The table covers 7 crystals of space group Immm that contain nitrogen. Their lattice parameter a, lattice parameter b and density were obtained from calculations with PBEsol in Quantum ESPRESSO. Unlike the other columns, the mean atomic mass does not come from the calculations but from the formula.

\begin{tabular}{lrrrr}
\hline
crystal & a (Å) & mean atomic mass (u) & b (Å) & density (g/cm³) \\
\hline
ZrV2N3 & 2.986 & 39 & 4.283 & 6.739 \\
Ti2NbN3 & 3.007 & 38 & 4.270 & 6.574 \\
HfTi2N3 & 3.056 & 53 & 4.321 & 8.682 \\
HfNb4N5 & 3.098 & 62 & 4.362 & 9.629 \\
Sc4AlN5 & 3.100 & 28 & 4.432 & 4.324 \\
Nb3CN2 & 3.106 & 53 & 4.389 & 8.248 \\
Sc3In2N5 & 3.226 & 43 & 4.549 & 6.152 \\
\hline
\end{tabular}

Of all entries, the lattice parameter a is largest for Sc3In2N5, at 3.226 Å, and smallest for ZrV2N3, at 2.986 Å. Across the table, lattice parameter b and lattice parameter a largely rise together. The trend does not hold for ZrV2N3 compared with Ti2NbN3. With a lattice parameter b of 4.283 Å against 4.270 Å, ZrV2N3 still has the smaller lattice parameter a, 2.986 Å against 3.007 Å.